Here you find calculated band gap and electronic permittivity for 6 crystals of space group R-3m that contain oxygen. The method is PBE, and the program is Quantum ESPRESSO. The mean atomic mass is taken from the formula. It is not a result of the calculations.

| crystal | band gap (eV) | electronic relative permittivity | mean atomic mass (u) |
|---|---|---|---|
| LiRhO2 | 1.33 | 7.4 | 35.46 |
| LiGaO2 | 3.78 | 3.8 | 27.17 |
| NaLaO2 | 1.98 | 3.7 | 48.47 |
| K2CaC2O6 | 4.39 | 2.5 | 21.66 |
| KLi6BiO6 | 1.54 | 3.8 | 27.55 |
| NaInO2 | 1.92 | 4.0 | 42.45 |

As a rule, a higher electronic permittivity comes with a smaller band gap. There may be exceptions. Take LiGaO2 and NaLaO2. The electronic permittivity of LiGaO2 is higher (3.8 vs. 3.7), but its band gap is larger (3.78 eV vs. 1.98 eV). This goes against the trend.